The maximum atomic spin moment and outward shift of the neighbours of 12 point defects in crystals that contain antimony are given below. These values come from calculations with r2SCAN in VASP.

| crystal | crystal structure | defect | max. spin moment of an atom (μB) | mean outward shift of neighbours (Å) |
|---|---|---|---|---|
| InSb | zinc blende | Sb-on-In antisite, cell of 32 atoms | 0.0 | 0.130 |
| MnNiSb | half-Heusler | Mn vacancy, cell of 23 atoms | 3.9 | 0.036 |
| Sb2S3 | – | Sb-on-S antisite (2-fold site), sheet, cell of 30 atoms | 0.3 | −0.037 |
| NbFeSb | half-Heusler | Fe vacancy, cell of 23 atoms | 0.5 | −0.052 |
| Al3SbAs2 | I-4m2 | Al-on-Sb antisite, cell of 30 atoms | 0.2 | −0.057 |
| TaRuSb | half-Heusler | Ru-on-Sb antisite, cell of 24 atoms | 0.6 | −0.061 |
| Y3Au3Sb4 | I-43d | Sb vacancy, cell of 39 atoms | 0.1 | −0.083 |
| MnSbSe2I | C2/m | Mn-on-Sb antisite, cell of 30 atoms | 4.5 | −0.085 |
| TiCoSb | half-Heusler | Ti-on-Sb antisite, cell of 24 atoms | 0.4 | −0.098 |
| Al4SbAs2P | Pm | P vacancy, cell of 31 atoms | 0.1 | −0.161 |
| Al3SbP2 | Cc | Sb vacancy, cell of 35 atoms | 0.1 | −0.227 |
| AlGa3InSb5 | R3m | Ga vacancy (site 2 of 3), cell of 29 atoms | 0.1 | −0.234 |

Of all the crystals, the Mn-on-Sb antisite in MnSbSe2I has the largest maximum atomic spin moment, with 4.5 μB. At the other end stands the Sb-on-In antisite in InSb, with 0.0 μB. Does the outward shift of the neighbours follow the maximum atomic spin moment? For these crystals, no clear pattern emerges.